This table collects the ionisation energy, minimum direct gap and electron affinity of 9 films with (11-20) faces. The values come from vdW-DF-C09 calculations carried out in SIESTA. Relaxation of the structures was done separately, with PBE, before the present calculations.

| crystal | crystal structure | film | ionisation energy (eV) | minimum direct gap (eV) | electron affinity (eV) |
|---|---|---|---|---|---|
| Li4CuAgSb2(11-20) | R3m | 9.2 Å | 3.46 | 0.3 | 3.11 |
| Al2AsP(11-20) | P3m1 | 11.9 Å | 5.42 | 1.7 | 3.79 |
| AlInSbAs(11-20) | P3m1 | 10.9 Å | 4.95 | 0.8 | 4.12 |
| MgZnCdO3(11-20) | P3m1 | 5.0 Å | 5.34 | 1.5 | 3.86 |
| ScGaN2(11-20) | P3m1 | 5.1 Å | 4.33 | 1.6 | 2.85 |
| TiSiC2(11-20) | P3m1 | 8.0 Å | 3.96 | 0.7 | 3.29 |
| AlWN2(11-20) | P3m1 | 6.0 Å | 3.91 | 0.4 | 3.58 |
| GeSnTeSe(11-20) | R3m | 6.4 Å | 4.81 | 1.0 | 4.17 |
| Al2Ga3As5(11-20) | R3m | 8.1 Å | 5.11 | 1.4 | 3.97 |

Al2AsP(11-20) shows the highest ionisation energy of the set, 5.42 eV, and Li4CuAgSb2(11-20) the lowest, 3.46 eV. The minimum direct gap and the ionisation energy broadly increase together across the table. Compare ScGaN2(11-20) and AlInSbAs(11-20). The minimum direct gap is larger for ScGaN2(11-20) (1.6 eV) than for AlInSbAs(11-20) (0.8 eV), while the ionisation energy is lower for ScGaN2(11-20) (4.33 eV) than for AlInSbAs(11-20) (4.95 eV).